## The work function, surface energy, mean nearest-neighbour distance and density of states near the Fermi level of films with (001) faces that contain gallium

Here I collect 11 films with (001) faces that contain gallium and give their work function, surface energy, mean nearest-neighbour distance and density of states near the Fermi level, each calculated with PBEsol using GPAW 26.7.0.

```json
[
  {"crystal": "LaGa2(001)", "crystal structure": "Imma", "film": "4.2 Å", "work function (eV)": 2.984, "surface energy (J/m²)": 1.2, "mean nearest-neighbour distance (Å)": 2.76, "DOS within 0.2 eV of the Fermi level (states/eV per atom)": 1.1},
  {"crystal": "GaRu2Bi(001)", "crystal structure": "P2_1", "film": "5.1 Å", "work function (eV)": 4.084, "surface energy (J/m²)": 0.8, "mean nearest-neighbour distance (Å)": 2.54, "DOS within 0.2 eV of the Fermi level (states/eV per atom)": 0.7},
  {"crystal": "GaPd2(001)", "crystal structure": "Pnma", "film": "3.9 Å", "work function (eV)": 4.679, "surface energy (J/m²)": 1.7, "mean nearest-neighbour distance (Å)": 2.50, "DOS within 0.2 eV of the Fermi level (states/eV per atom)": 0.6},
  {"crystal": "Ga4Ni3(001)", "crystal structure": "C2/m", "film": "4.6 Å", "work function (eV)": 4.527, "surface energy (J/m²)": 1.3, "mean nearest-neighbour distance (Å)": 2.38, "DOS within 0.2 eV of the Fermi level (states/eV per atom)": 0.6},
  {"crystal": "TaGaAs(001)", "crystal structure": "C2", "film": "18.0 Å", "work function (eV)": 4.206, "surface energy (J/m²)": 1.8, "mean nearest-neighbour distance (Å)": 2.59, "DOS within 0.2 eV of the Fermi level (states/eV per atom)": 0.5},
  {"crystal": "GaIn2(001)", "crystal structure": "I4/mmm", "film": "18.9 Å", "work function (eV)": 4.073, "surface energy (J/m²)": 0.5, "mean nearest-neighbour distance (Å)": 3.06, "DOS within 0.2 eV of the Fermi level (states/eV per atom)": 0.4},
  {"crystal": "NbGaSi2(001)", "crystal structure": "P2_1", "film": "10.0 Å", "work function (eV)": 4.414, "surface energy (J/m²)": 1.0, "mean nearest-neighbour distance (Å)": 2.51, "DOS within 0.2 eV of the Fermi level (states/eV per atom)": 0.4},
  {"crystal": "Ta4GaSe8(001)", "crystal structure": "F-43m", "film": "15.5 Å", "work function (eV)": 4.625, "surface energy (J/m²)": 0.4, "mean nearest-neighbour distance (Å)": 2.49, "DOS within 0.2 eV of the Fermi level (states/eV per atom)": 0.4},
  {"crystal": "GaAu(001)", "crystal structure": "Pnma", "film": "12.7 Å", "work function (eV)": 4.364, "surface energy (J/m²)": 1.1, "mean nearest-neighbour distance (Å)": 2.60, "DOS within 0.2 eV of the Fermi level (states/eV per atom)": 0.3},
  {"crystal": "Al4Ga(001)", "crystal structure": "C2/m", "film": "12.1 Å", "work function (eV)": 4.133, "surface energy (J/m²)": 1.0, "mean nearest-neighbour distance (Å)": 2.74, "DOS within 0.2 eV of the Fermi level (states/eV per atom)": 0.3},
  {"crystal": "Ga(001)", "crystal structure": "Cmce", "film": "9.0 Å", "work function (eV)": 4.184, "surface energy (J/m²)": 0.7, "mean nearest-neighbour distance (Å)": 2.51, "DOS within 0.2 eV of the Fermi level (states/eV per atom)": 0.3}
]
```

The largest work function in the table belongs to GaPd2(001), at 4.679 eV, and the smallest to LaGa2(001), at 2.984 eV. On the whole, the work function is smaller where the mean nearest-neighbour distance is larger, though not in every case. The tendency does not hold for GaPd2(001) and Ga4Ni3(001). The mean nearest-neighbour distance of GaPd2(001) is 2.50 Å and that of Ga4Ni3(001) is 2.38 Å, but the work function of GaPd2(001), 4.679 eV, is larger than the 4.527 eV of Ga4Ni3(001). Another case I want to point out involves GaAu(001) and GaRu2Bi(001). I obtain a mean nearest-neighbour distance of 2.60 Å for GaAu(001) and 2.54 Å for GaRu2Bi(001), so GaAu(001) has the larger mean nearest-neighbour distance. The work function of GaAu(001), however, is larger, with 4.364 eV for GaAu(001) against 4.084 eV for GaRu2Bi(001). Compare LaGa2(001) with Al4Ga(001). With 2.76 Å and 2.74 Å, the two are almost alike in mean nearest-neighbour distance, yet the work function is 2.984 eV for LaGa2(001) and 4.133 eV for Al4Ga(001).